Films that contain gallium: minimum direct gap and ionisation energy

The numbers below are calculated, not measured. They give minimum direct gap and ionisation energy for 8 films that contain gallium, from HSE06+D3(BJ) runs in VASP 6.6.1. Before these runs, the structures were relaxed with a different method, PBEsol.

```
crystal,crystal structure,film,minimum direct gap (eV),ionisation energy (eV)
AlGaPN(11-20),P3m1,3.5 Å,3.6,6.3
GaInSeS(100),Pmn2_1,7.7 Å,2.0,6.2
AlGaSbP(11-20),P3m1,4.1 Å,2.4,5.9
GaInAsP(11-20),P3m1,8.1 Å,2.2,5.6
GaInSbP(11-20),P3m1,8.4 Å,1.9,5.3
GaInSb2(100),Pmn2_1,6.7 Å,1.5,5.3
Ga3InSbAs3(010),Cm,10.4 Å,1.4,5.2
Al2Ga3Sb5(100),Imm2,8.7 Å,1.2,5.1
```

For ionisation energy, AlGaPN(11-20) is at the top with 6.3 eV. Al2Ga3Sb5(100) is at the bottom with 5.1 eV. If you sort by ionisation energy, the minimum direct gap mostly rises along with it. A higher ionisation energy tends to mean a larger minimum direct gap. GaInSeS(100) and AlGaSbP(11-20) go against this. GaInSeS(100) has the higher ionisation energy of the two (6.2 eV against 5.9 eV), but its minimum direct gap is smaller: 2.0 eV against 2.4 eV. The mean ionisation energy is 5.4 eV for the 5 crystals that contain antimony. For all others it is 6.0 eV.